In this example, FLEUR and LDA (VWN) were used to calculate the band gaps for 12 crystals that contain oxygen, and the results are collected in the table below. For the geometry, the structures were taken as relaxed earlier with r2SCAN. The column with the mean atomic mass is worked out from the formula and is not an output of the calculations.

| crystal | mean atomic mass (u) | band gap (eV) |
|---|---|---|
| BiSbSeO2 (Cmmm) | 88 | 0.00 |
| HfSnPb2O6 (P4mm) | 81 | 2.39 |
| NbFePb2O6 (P4/mmm) | 66 | 0.00 |
| Ba2LaSbO6 (Fm-3m) | 63 | 4.04 |
| ZrHf3O8 (Cmmm) | 63 | 3.30 |
| LuYO3 (P3m1) | 62 | 4.05 |
| RbKW2O6 (Fm-3m) | 59 | 0.00 |
| NaBiO3 (R-3c) | 56 | 0.48 |
| SnSO (Imma) | 56 | 0.67 |
| ZnO (rock salt) | 41 | 0.93 |
| Sr2NbAlO6 (P4/mmm) | 39 | 0.48 |
| CaNiO2 (P4/mmm) | 33 | 0.00 |

In this set of crystals, the mean atomic mass does not tell us much about the band gap. The two show no clear connection.

Measured band gaps are usually larger than those calculated with LDA (VWN).